Computed lattice parameter a, density and Debye temperature of crystals of space group I2_12_12_1

The table lists the lattice parameter a, density and Debye temperature of 6 crystals of space group I2_12_12_1, calculated with MACE-MPA-0 in MACE 0.3.16.

```
crystal   a (Å)  density (g/cm³)  elastic Debye temperature (K)
AlAgSeS    5.84             4.34                            225
ZnCdSeO    5.20             5.82                            236
MgZnSiO4   6.58             3.65                            499
ZnSnAsP    5.80             4.88                            278
MgSiAsP    5.81             2.92                            360
GaAuAsCl   5.70             5.48                            147
```

A higher density tends to go with a lower Debye temperature. ZnCdSeO breaks the pattern relative to AlAgSeS. Its density is higher (5.82 g/cm³ against 4.34 g/cm³), and still its Debye temperature is higher (236 K against 225 K). GaAuAsCl shows the lowest Debye temperature, 147 K, and MgZnSiO4 the highest, 499 K.